The table below covers 7 nitrogen interstitials. The maximum atomic spin moment and gap between filled and empty levels in it were calculated with PBEsol, using SIESTA. The structures weren't relaxed again. They had been relaxed with r2SCAN before.

```
crystal	crystal structure	defect	max. spin moment of an atom (μB)	gap between filled and empty levels (eV)
ScGaN2	P3m1	N interstitial, cell of 37 atoms	0.54	0.4
ScAlInN3	P3m1	N interstitial, cell of 49 atoms	0.51	0.3
KH2N	P2_1/m	N interstitial, cell of 33 atoms	0.41	1.0
Sc3AlIn2N6	P31m	N interstitial, cell of 37 atoms	0.40	0.3
ScInN2	Cm	N interstitial, cell of 37 atoms	0.37	0.3
YSc2InN4	Pmmm	N interstitial, cell of 33 atoms	0.36	0.0
YScN2	P4/mmm	N interstitial, cell of 33 atoms	0.19	0.0
```

The maximum atomic spin moment spans from 0.19 μB for the N interstitial in YScN2 up to 0.54 μB for the N interstitial in ScGaN2. If you sort by gap between filled and empty levels, you'll see that the maximum atomic spin moment mostly goes up along with it, so a larger gap between filled and empty levels tends to come with a larger maximum atomic spin moment. Against the trend, the N interstitial in KH2N has a larger gap between filled and empty levels than the N interstitial in ScGaN2, 1.0 eV against 0.4 eV, and a maximum atomic spin moment that is smaller, 0.41 μB against 0.54 μB.